## Computed density and mean nearest-neighbour distance for crystals that contain tungsten

I calculated the density and mean nearest-neighbour distance of 13 crystals that contain tungsten with PBEsol, using GPAW, and collect the results in the table below.

<table>
<tr><th>crystal</th><th>structure</th><th>density (g/cm³)</th><th>mean nearest-neighbour distance (Å)</th></tr>
<tr><td>W6Mo</td><td>C2/m</td><td>18.18</td><td>2.73</td></tr>
<tr><td>Na2WGeSe6</td><td>R3</td><td>5.16</td><td>2.53</td></tr>
<tr><td>WO3</td><td>P-42_1m</td><td>6.92</td><td>1.79</td></tr>
<tr><td>ZrWO5</td><td>Pm</td><td>6.19</td><td>1.89</td></tr>
<tr><td>WSi2GeO8</td><td>P3</td><td>3.38</td><td>1.67</td></tr>
<tr><td>Ti3Ru7W3</td><td>R3m</td><td>12.14</td><td>2.57</td></tr>
<tr><td>Nb2VWC4</td><td>Pmm2</td><td>9.26</td><td>2.19</td></tr>
<tr><td>TaWSe4</td><td>Cmmm</td><td>8.67</td><td>2.50</td></tr>
<tr><td>RuW7</td><td>Im-3m</td><td>18.66</td><td>2.72</td></tr>
<tr><td>AlWAs</td><td>I4mm</td><td>10.63</td><td>2.66</td></tr>
<tr><td>Ir3W</td><td>P6_3/mmc</td><td>22.10</td><td>2.70</td></tr>
<tr><td>Hf3WO8</td><td>Cmmm</td><td>9.58</td><td>2.03</td></tr>
<tr><td>WSnTeSe3</td><td>C2/m</td><td>6.79</td><td>2.59</td></tr>
</table>

The density and the mean nearest-neighbour distance broadly go together in this table. A higher density usually comes with a larger mean nearest-neighbour distance. I find a departure from this tendency in Hf3WO8 and WSnTeSe3. The density is 9.58 g/cm³ for Hf3WO8 and 6.79 g/cm³ for WSnTeSe3, so it is higher for Hf3WO8, yet the mean nearest-neighbour distance of Hf3WO8, 2.03 Å, is smaller than the 2.59 Å of WSnTeSe3. In this set, the density is highest for Ir3W and lowest for WSi2GeO8, at 22.10 g/cm³ and 3.38 g/cm³ respectively.